Using GPAW and HSE06@PBE, the band gaps were calculated for 10 crystals of space group P3m1 that contain tellurium, as listed in the table below. The structures used here come from an earlier relaxation with rev-vdW-DF2. Keep in mind that the mean atomic mass comes straight from the formula, not from the calculations.

```
crystal     band gap (eV)  mean atomic mass (u)
Zn2GeTe3             1.26                  97.7
WMo3Te6Se2           1.02                 116.3
W3MoTe4Se4           0.73                 122.8
Ge2Sb2Te5            0.28                 114.1
WMo3Te2Se6           1.15                 100.1
YGe2SbTe5            0.75                 110.4
W2Te3S               0.92                 130.4
WMoTe4               1.14                 131.7
Y2GeSb2Te7           0.77                 115.6
WMo3Te7Se            0.95                 120.3
```

No clear link between the mean atomic mass and the band gap shows up in these results. On average, the band gap comes to 0.60 eV for the 3 crystals that contain antimony and to 1.02 eV for the remaining ones.